The maximum atomic spin moment and volume per atom of 17 crystals of space group P-1 were computed with VASP, using PBE+U, and are shown in the following table. Mind that the mean atomic mass is not calculated here. It is fixed by the chemical formula.

```json
[
  {"crystal": "Na6NiB4O10", "max. spin moment of an atom (μB)": 1.8, "volume per atom (Å³)": 13.3, "mean atomic mass (u)": 19.04},
  {"crystal": "MgCr2P4O14", "max. spin moment of an atom (μB)": 2.9, "volume per atom (Å³)": 11.8, "mean atomic mass (u)": 22.68},
  {"crystal": "MnFeB2O6", "max. spin moment of an atom (μB)": 4.3, "volume per atom (Å³)": 9.4, "mean atomic mass (u)": 22.84},
  {"crystal": "KCoSi3O8", "max. spin moment of an atom (μB)": 3.1, "volume per atom (Å³)": 15.0, "mean atomic mass (u)": 23.87},
  {"crystal": "CrCu2P2O8", "max. spin moment of an atom (μB)": 3.7, "volume per atom (Å³)": 12.3, "mean atomic mass (u)": 28.39},
  {"crystal": "V6Zn2NiO18", "max. spin moment of an atom (μB)": 1.8, "volume per atom (Å³)": 11.7, "mean atomic mass (u)": 29.00},
  {"crystal": "K2Na2Mn3O6", "max. spin moment of an atom (μB)": 3.7, "volume per atom (Å³)": 17.1, "mean atomic mass (u)": 29.61},
  {"crystal": "Na2Mn3Ge5O14", "max. spin moment of an atom (μB)": 4.6, "volume per atom (Å³)": 14.0, "mean atomic mass (u)": 33.25},
  {"crystal": "KCrGe3O8", "max. spin moment of an atom (μB)": 2.9, "volume per atom (Å³)": 14.4, "mean atomic mass (u)": 33.61},
  {"crystal": "Sr2Fe2Ni5F18", "max. spin moment of an atom (μB)": 3.8, "volume per atom (Å³)": 12.6, "mean atomic mass (u)": 34.16},
  {"crystal": "Rb2MnFe3F10", "max. spin moment of an atom (μB)": 4.7, "volume per atom (Å³)": 17.0, "mean atomic mass (u)": 36.46},
  {"crystal": "VMn2SbO6", "max. spin moment of an atom (μB)": 4.6, "volume per atom (Å³)": 14.3, "mean atomic mass (u)": 37.86},
  {"crystal": "Rb2Zn3NiF10", "max. spin moment of an atom (μB)": 1.8, "volume per atom (Å³)": 15.6, "mean atomic mass (u)": 38.48},
  {"crystal": "Cs2CrGe3O9", "max. spin moment of an atom (μB)": 2.1, "volume per atom (Å³)": 15.8, "mean atomic mass (u)": 45.31},
  {"crystal": "Cs2RbVF6", "max. spin moment of an atom (μB)": 1.9, "volume per atom (Å³)": 20.9, "mean atomic mass (u)": 51.62},
  {"crystal": "CsMnW2O8", "max. spin moment of an atom (μB)": 3.8, "volume per atom (Å³)": 20.3, "mean atomic mass (u)": 56.96},
  {"crystal": "MnPtBiO5", "max. spin moment of an atom (μB)": 3.9, "volume per atom (Å³)": 14.2, "mean atomic mass (u)": 67.37}
]
```

Averaged over the 7 crystals that contain manganese, the maximum atomic spin moment is 4.2 μB. The remaining crystals give a mean of 2.6 μB. Sorting the crystals by maximum atomic spin moment does not bring the mean atomic mass into any recognisable order.

Whether each of these crystals can be made is not something these calculations answer. Some of them exist only on paper.